Calculations with LDA in VASP 6.6.1 provide the volume per atom and maximum zone-centre phonon frequency without LO shift of 12 crystals of space group Amm2, which are given in the table below.

| crystal | volume per atom (Å³) | max. phonon at Γ, no LO shift (cm⁻¹) |
|---|---|---|
| Mg2HfPbO6 | 14.165 | 884 |
| SrCaHf2O6 | 13.372 | 839 |
| BaCaHf2O6 | 13.602 | 822 |
| SrHf2PbO6 | 13.599 | 800 |
| Hf2SnPbO6 | 13.698 | 774 |
| Ba2HfTiO6 | 13.350 | 729 |
| GeSnO3 | 12.999 | 727 |
| SnSiO3 | 12.715 | 726 |
| Ba2ZrTiO6 | 13.571 | 723 |
| BaTiO3 | 12.440 | 511 |
| TiTaGe2 | 15.873 | 321 |
| Hg4TeSe2S | 28.636 | 245 |

In this table, the volume per atom and the maximum zone-centre phonon frequency without LO shift show no clear relation. The largest volume per atom is found for Hg4TeSe2S and the smallest for BaTiO3.